**Values of effective electron mass and effective hole mass calculated for crystals that contain germanium**

Calculated values of effective electron mass and effective hole mass for 9 crystals that contain germanium are collected in the table. All calculations used PBE and were run in CP2K 2026.2. The crystal structures had been relaxed beforehand with PBEsol.

```
crystal          electron mass (mₑ)  hole mass (mₑ)
Si7Ge (R3m)                    0.26            0.20
Si3GeO8 (C2/m)                 0.43            1.30
In2Ge2O7 (C2/m)                0.24            1.31
SiGeO4 (Cmmm)                  0.34            1.32
Si2GeSnO8 (Pm)                 0.31            1.47
GeSn3O8 (C2/m)                 0.17            1.57
In2GeSnO7 (Cm)                 0.23            2.05
Mg2SiGeO6 (R3)                 0.40            2.26
SiGeO4 (P2_1)                  0.57            2.71
```

SiGeO4 (P2_1) has the largest effective hole mass in the table, at 2.71 mₑ, and Si7Ge the smallest, at 0.20 mₑ. The effective hole mass and the effective electron mass show no clear relation in this table. Some of the crystals considered exist only on paper, and calculations of this kind cannot show whether all of them can be made.